### Calculated band gaps of crystals of space group I-4m2

The table lists the band gaps of 13 crystals of space group I-4m2, as calculated with PBEsol in GPAW 26.7.0. All crystal structures had first been relaxed with r2SCAN before the values were calculated. The column of mean atomic masses is taken from the formulas and does not stem from the calculations.

```
crystal,mean atomic mass (u),band gap (eV)
LaNbSi2O8,34.66,2.27
ScTaSiGeO8,37.88,3.55
Al2GaAsP2,43.43,1.44
HfTiSi2S8,44.92,0.78
ScTaO4,48.32,2.48
MgScS2I,52.06,1.95
BaSrCu4O4,54.31,1.63
Ga3As2N,62.17,0.00
SnAs2Se4,83.49,0.00
In3SbP2,88.03,0.00
SnBi2Se4,121.79,0.00
GeBi2Te2Se2,129.10,0.00
InPbBiTe4,148.77,0.00
```

A mean band gap of 2.66 eV is found for the 3 crystals that contain scandium, compared with 0.61 eV for the remainder. Where the mean atomic mass is higher, the band gap is, as a rule, smaller. Against this trend, the band gap of ScTaO4 (2.48 eV) is larger than that of Al2GaAsP2 (1.44 eV), even though the mean atomic mass of ScTaO4 (48.32 u) is higher than that of Al2GaAsP2 (43.43 u).